The 10 films with (110) faces in the table below were treated with LDA in VASP 6.6.1, and their calculated band gap, electron affinity and ionisation energy are listed. The crystal structures used in these calculations had previously been relaxed with PBE.

| crystal | crystal structure | film | band gap (eV) | electron affinity (eV) | ionisation energy (eV) |
|---|---|---|---|---|---|
| InSb(110) | zinc blende | 14.1 Å | 0.317 | 4.409 | 4.727 |
| GaSb(110) | zinc blende | 11.0 Å | 0.341 | 4.373 | 4.714 |
| InAs(110) | zinc blende | 8.7 Å | 0.694 | 4.422 | 5.115 |
| GaAs(110) | zinc blende | 8.1 Å | 0.985 | 4.189 | 5.174 |
| CdS(110) | zinc blende | 18.8 Å | 1.135 | 5.047 | 6.182 |
| GeSe2(110) | I-42d | 10.7 Å | 1.336 | 4.963 | 6.299 |
| AgGaS2(110) | – | 8 Å, S at the surface | 1.525 | 4.661 | 6.186 |
| GaP(110) | zinc blende | 3.9 Å | 1.786 | 3.998 | 5.785 |
| SiO2(110) | C222_1 | 8.8 Å | 2.550 | 4.928 | 7.478 |
| HfO2(110) | I4_1/amd | 5.7 Å | 3.677 | 3.405 | 7.082 |

Crystals with a higher ionisation energy generally have a larger band gap as well. The comparison of GeSe2(110) with GaP(110) runs counter to this trend. Although GeSe2(110) has the higher ionisation energy of the two (6.299 eV against 5.785 eV), its band gap is smaller (1.336 eV against 1.786 eV). Of the crystals considered, HfO2(110) has the largest band gap, at 3.677 eV, whereas InSb(110), at 0.317 eV, has the smallest.